## Results for sheets that contain sulfur, interlayer binding energy, mean nearest-neighbour distance and minimum direct gap

All 6 sheets that contain sulfur in the table were run through VASP 6.6.1 with r2SCAN+D3(BJ) to obtain their interlayer binding energy, mean nearest-neighbour distance and minimum direct gap.

```json
[
  {"crystal": "Bi2S3", "form": "turned 180°, S over Bi", "binding energy of the two layers (J/m²)": 0.294, "mean nearest-neighbour distance (Å)": 2.7725, "minimum direct gap (eV)": 1.150},
  {"crystal": "SnSeS", "form": "parallel, Se over Sn", "binding energy of the two layers (J/m²)": 0.259, "mean nearest-neighbour distance (Å)": 2.6263, "minimum direct gap (eV)": 1.381},
  {"crystal": "In2SeS", "form": "parallel, S over a hollow", "binding energy of the two layers (J/m²)": 0.249, "mean nearest-neighbour distance (Å)": 2.5834, "minimum direct gap (eV)": 1.656},
  {"crystal": "GaInSeS", "form": "parallel, Se over In", "binding energy of the two layers (J/m²)": 0.254, "mean nearest-neighbour distance (Å)": 2.4910, "minimum direct gap (eV)": 1.715},
  {"crystal": "GaInS2", "form": "parallel, S over S", "binding energy of the two layers (J/m²)": 0.162, "mean nearest-neighbour distance (Å)": 2.4284, "minimum direct gap (eV)": 2.066},
  {"crystal": "SnS2", "form": "turned 180°, S over S", "binding energy of the two layers (J/m²)": 0.162, "mean nearest-neighbour distance (Å)": 2.5663, "minimum direct gap (eV)": 2.119}
]
```

Of all entries, SnS2 comes out with the largest minimum direct gap (2.119 eV) and Bi2S3 with the smallest minimum direct gap (1.150 eV). Crystals with a higher interlayer binding energy tend to have a smaller minimum direct gap, though not in every case. Not every pair follows the tendency. The interlayer binding energy of GaInSeS is higher than that of In2SeS (0.254 J/m² versus 0.249 J/m²), while its minimum direct gap of 1.715 eV is larger than the 1.656 eV of In2SeS.